For 15 crystals of four elements, we calculated the effective electron mass and minimum direct gap with optB88-vdW, using SIESTA 5.4.2. The results are collected in the following table. The crystal structures had been relaxed with PBEsol before these calculations. Keep in mind that the mean atomic mass comes from the chemical formula, not from the calculations.

```
crystal      structure  electron mass (mₑ)  minimum direct gap (eV)  mean atomic mass (u)
LiTa2AgO6           R3               0.857                     2.22                 57.27
Sr2ZrPbO6        Fm-3m               0.375                     2.70                 56.97
ZrSn2PbO6        Fm-3m               0.268                     1.86                 63.18
AlGaIn2O6        P-6m2               0.236                     2.13                 42.23
Sr2ZrHfO6         I4/m               0.655                     3.96                 54.09
BaSr2Sn3O9      P4/mmm               0.165                     1.58                 54.18
Al3Ga3As4P2       P3m1               0.102                     1.10                 54.31
GaBPN             P3m1               0.239                     0.61                 31.38
NaLaSn2O6       P4/mmm               0.205                     1.98                 49.53
BaSr2Zr3O9      P4/mmm               0.492                     3.54                 48.68
Li2TaNbO6          R-3               0.601                     2.97                 38.37
KLa2TaO6        P2_1/c               1.051                     4.15                 59.39
CaTi2GeO6        Fm-3m               0.566                     2.00                 30.44
LaScHf2O7           C2               0.530                     4.41                 59.35
Ca2ZrPbO6        Fm-3m               0.382                     2.95                 47.46
```

On the whole, a larger minimum direct gap tends to come with a larger effective electron mass. BaSr2Zr3O9 and LiTa2AgO6 go against this tendency. With a minimum direct gap of 3.54 eV, BaSr2Zr3O9 is above LiTa2AgO6 (2.22 eV), while the effective electron mass of BaSr2Zr3O9, 0.492 mₑ, is smaller than that of LiTa2AgO6, 0.857 mₑ.